# Calculated maximum gap near the Fermi level, distance to the site's neighbours, substitution energy and change in volume per atom of point defects in crystals that contain oxygen

Calculated maximum gap near the Fermi level, distance to the site's neighbours, substitution energy and change in volume per atom for 9 point defects in crystals that contain oxygen. Method: PBE+D3(BJ). Code: SIESTA.

\begin{tabular}{lrrrrrr}
\hline
crystal & crystal structure & defect & max. gap near the Fermi level (eV) & mean distance to neighbours (Å) & substitution energy (eV) & change in volume (\%) \\
\hline
Mg3Zn5O8 & Imm2 & La-doped, cell of 32 atoms & 1.61 & 2.28 & -0.1 & 4.5 \\
Zn3CdO4 & R3m & Li-doped, cell of 32 atoms & 0.54 & 2.00 & 0.5 & -0.9 \\
Cu2O & Pn-3m & N-doped, cell of 24 atoms & 0.49 & 1.80 & 2.1 & -0.6 \\
LiO & P6\_3/mmc & S-doped, cell of 32 atoms & 1.39 & 1.76 & 1.7 & 6.4 \\
Mg3ZnO4 & Pm-3m & Al-doped, cell of 32 atoms & 2.12 & 1.96 & -1.3 & 0.9 \\
MgZn5O6 & P31m & Cl-doped, cell of 36 atoms & 1.35 & 2.42 & 2.3 & 4.0 \\
Na2O & antifluorite & Li-doped, cell of 48 atoms & 2.08 & 2.27 & -0.4 & -1.2 \\
IClO & R-3 & N-doped, cell of 36 atoms & 0.75 & 2.06 & 3.1 & 0.0 \\
ZnO & rock salt & Sb-doped, cell of 54 atoms & 0.80 & 2.28 & 3.4 & 3.0 \\
\hline
\end{tabular}

- As maximum gap near the Fermi level goes up, substitution energy mostly goes down. A few rows do not fit.
- One case that does not fit: Cl-doped MgZn5O6 against Li-doped Zn3CdO4. The maximum gap near the Fermi level of Cl-doped MgZn5O6 is larger (1.35 eV against 0.54 eV). Its substitution energy is higher (2.3 eV against 0.5 eV).
- The substitution energy of Sb-doped ZnO is the highest here, 3.4 eV. That of Al-doped Mg3ZnO4 is the lowest, -1.3 eV.
- Of these crystals, 3 contain magnesium. Their substitution energies average 0.3 eV, against 1.7 eV for the others.

The defect energies use the pure elements as the source and sink of atoms. All defects are neutral.